Calculated volume per atom and lattice parameter c for crystals of space group P-3m1 that contain arsenic

For 7 crystals of space group P-3m1 that contain arsenic, the volume per atom and lattice parameter c below were calculated with CHGNet 0.3.0 in the chgnet package.

| crystal | volume per atom (Å³) | c (Å) |
|---|---|---|
| MgBe2As2 | 16.206 | 6.533 |
| CaBe2As2 | 17.750 | 6.855 |
| CaZn2As2 | 21.573 | 6.965 |
| CaCd2As2 | 24.925 | 7.034 |
| SrCu2As2 | 21.086 | 7.243 |
| SrZn2As2 | 23.316 | 7.346 |
| BaCd2As2 | 28.871 | 7.649 |

As a rule, a larger lattice parameter c goes with a larger volume per atom in this table. Compare SrCu2As2 and CaZn2As2: the lattice parameter c is 7.243 Å against 6.965 Å, the volume per atom 21.086 Å³ against 21.573 Å³, so SrCu2As2 combines a larger lattice parameter c with a volume per atom that is smaller.